Crystals that contain sulfur: minimum optical phonon frequency, elastic constant C33 and density

The table lists minimum optical phonon frequency, elastic constant C33 and density for 10 crystals that contain sulfur, calculated with Stillinger-Weber in LAMMPS.

```
crystal,min. optical phonon at Γ (cm⁻¹),C33 (GPa),density (g/cm³)
Zn6Cd2SeS7 (P3m1),31.35,132,4.48
Zn4TeS3 (P3m1),55.13,132,4.54
Zn3Hg2S5 (R3m),38.81,127,5.77
Zn3Cd2TeS4 (R3m),41.63,123,4.82
Zn3Hg2Se3S2 (R3m),35.74,112,6.30
Cd5Se4S (R3m),42.43,105,5.58
Zn2Cd4Se5S (P3m1),32.11,100,5.48
Cd2TeS (R3m),72.11,95,5.48
Zn3Hg5Se7S (R3m),18.33,89,7.23
Hg6Te3Se2S (P3m1),20.05,76,8.13
```

Separating the 7 crystals that contain zinc from the others gives mean elastic constants C33 of 116 GPa and 92 GPa, respectively. Density and elastic constant C33 tend to move in opposite directions here. Crystals with a higher density mostly show a lower elastic constant C33. Zn3Hg2Se3S2 and Cd2TeS do not follow this tendency. Zn3Hg2Se3S2 has the higher density (6.30 g/cm³ against 5.48 g/cm³), but its elastic constant C33 is higher (112 GPa against 95 GPa). The results do not address whether each crystal can be made. Not all of them have been made, and some exist only on paper.